## Outward shift of the neighbours, maximum shift of a host atom and maximum gap near the Fermi level for a set of aluminium vacancies in crystals that contain sulfur

The following table covers 6 aluminium vacancies in crystals that contain sulfur. The outward shift of the neighbours, maximum shift of a host atom and maximum gap near the Fermi level given there were calculated in VASP with PBE.

| crystal | crystal structure | defect | mean outward shift of neighbours (Å) | max. shift of a host atom (Å) | max. gap near the Fermi level (eV) |
|---|---|---|---|---|---|
| Al2SeS | Pmn2_1 | Al vacancy (next to 1 Al and 3 S), cell of 31 atoms | 0.1 | 0.8 | 1.47 |
| Ca4Al6SO12 | I-43m | Al vacancy, cell of 45 atoms | 0.1 | 0.6 | 3.41 |
| AlInS3 | R-3 | Al vacancy, cell of 29 atoms | 0.0 | 1.1 | 0.86 |
| LiAl5S8 | F-43m | Al vacancy (6-fold site), cell of 27 atoms | 0.2 | 0.9 | 1.30 |
| Al5CuS8 | F-43m | Al vacancy (6-fold site), cell of 27 atoms | 0.0 | 0.1 | 1.62 |
| Al5AgS8 | F-43m | Al vacancy (6-fold site), cell of 27 atoms | 0.0 | 0.2 | 1.40 |

The maximum shift of a host atom and the maximum gap near the Fermi level tend to move in opposite directions: crystals with a larger maximum shift of a host atom mostly show a smaller maximum gap near the Fermi level. This does not hold for the Al vacancy in Al2SeS and the Al vacancy in Al5AgS8. The maximum shift of a host atom of the Al vacancy in Al2SeS is larger, at 0.8 Å against 0.2 Å, but its maximum gap near the Fermi level is larger, at 1.47 eV against 1.40 eV.